Computed values of the elastic constant C44 and bulk modulus are given for 14 crystals that contain tungsten. We used MACE-MPA-0 within MACE.

```
crystal            C44 (GPa)  bulk modulus (GPa)
WMoN2 (R3)            215.00               445.4
WN (WC type)          190.24               500.6
Ta3WC4 (Pm-3m)        159.64               396.6
TiNbW3N5 (P3m1)       140.11               408.8
Hf3W2N5 (R-3m)        139.50               283.4
Al6WO12 (R-3)         134.94               211.2
TiW2 (CdI2 type)      111.72               253.0
VCrWN3 (P3m1)         107.35               290.3
Al5CuWMo (P4/mmm)     104.90               172.3
AlCo4W (F-43m)        100.52               215.5
PtW3 (Pm-3n)           60.67               371.1
Nb2WMo2 (I4/mmm)       54.61               272.7
NbWSiC (P4/mmm)        36.64               181.3
ZrWTe8 (P422)          21.51                37.8
```

In most cases, the crystals with a higher elastic constant C44 also have a higher bulk modulus. Al6WO12 and PtW3 form an exception. Al6WO12 leads in elastic constant C44, with 134.94 GPa against 60.67 GPa. Its bulk modulus is lower nonetheless, with 211.2 GPa against 371.1 GPa. Al5CuWMo and Nb2WMo2 form one more exception. The higher elastic constant C44 belongs to Al5CuWMo (104.90 GPa, compared with 54.61 GPa for Nb2WMo2). The bulk modulus of Al5CuWMo, at 172.3 GPa, is lower than the 272.7 GPa found for Nb2WMo2. WN has the highest bulk modulus in the table, at 500.6 GPa. ZrWTe8 has the lowest, at 37.8 GPa.

Such calculations leave open whether each of these crystals can be made. Some are so far known only on paper.